Computed outward shift of the neighbours and maximum shift of a host atom for cadmium vacancies

This table lists the outward shift of the neighbours and maximum shift of a host atom of 9 cadmium vacancies, calculated with PBE in Quantum ESPRESSO.

| crystal | crystal structure | defect | mean outward shift of neighbours (Å) | max. shift of a host atom (Å) |
|---|---|---|---|---|
| CdAu3 | Cu3Au type | Cd vacancy, cell of 31 atoms | -0.1 | 0.06 |
| Cd2SeS | Cm | Cd vacancy (site 2 of 6), cell of 23 atoms | 0.0 | 0.08 |
| Zn5Cd | P-6m2 | Cd vacancy, cell of 23 atoms | -0.1 | 0.13 |
| ZnCdHgS3 | P3m1 | Cd vacancy (site 2 of 2), cell of 35 atoms | -0.1 | 0.15 |
| NaCd3 | Fm-3m | Cd vacancy (next to 8 Cd), cell of 31 atoms | -0.2 | 0.16 |
| Cd6Se5S | Cm | Cd vacancy (site 2 of 6), cell of 23 atoms | -0.1 | 0.16 |
| ZnCdSe2 | Pmc2_1 | Cd vacancy, cell of 31 atoms | -0.2 | 0.21 |
| Cd8TeSe7 | Cm | Cd vacancy (site 7 of 8), cell of 31 atoms | -0.1 | 0.21 |
| Cd3Te2Se | P6_3mc | Cd vacancy (next to 4 Te), cell of 35 atoms | -0.3 | 0.29 |

The outward shift of the neighbours and the maximum shift of a host atom mostly move in opposite directions, so a larger outward shift of the neighbours usually means a smaller maximum shift of a host atom. The Cd vacancy in Cd8TeSe7 doesn't follow this tendency: its outward shift of the neighbours is larger than that of the Cd vacancy in NaCd3 (-0.1 Å against -0.2 Å), yet its maximum shift of a host atom is larger (0.21 Å against 0.16 Å). At 0.29 Å, the maximum shift of a host atom of the Cd vacancy in Cd3Te2Se is the largest maximum shift of a host atom here. The smallest maximum shift of a host atom is that of the Cd vacancy in CdAu3, at 0.06 Å. The 5 crystals that contain selenium have a mean maximum shift of a host atom of 0.19 Å, the others one of 0.12 Å.